For 7 crystals with the zinc-blende structure that contain selenium, the mean nearest-neighbour distance and band gap below were calculated with r2SCAN+rVV10 using VASP.

| crystal | mean nearest-neighbour distance (Å) | band gap (eV) |
|---|---|---|
| PbSe | 2.947 | 0.7 |
| SnSe | 2.894 | 0.0 |
| HgSe | 2.668 | 0.0 |
| CdSe | 2.648 | 1.0 |
| MgSe | 2.564 | 3.3 |
| ZnSe | 2.445 | 1.9 |
| BeSe | 2.233 | 3.1 |

The largest mean nearest-neighbour distance belongs to PbSe (2.947 Å), the smallest mean nearest-neighbour distance to BeSe (2.233 Å). Crystals with a larger mean nearest-neighbour distance mostly have a smaller band gap.

PbSe and HgSe run against the tendency. PbSe has the larger mean nearest-neighbour distance, 2.947 Å against 2.668 Å, yet the larger band gap, 0.7 eV against 0.0 eV. Series with one element going down a group: ZnSe 2.445 Å, CdSe 2.648 Å, HgSe 2.668 Å. The mean nearest-neighbour distance rises throughout.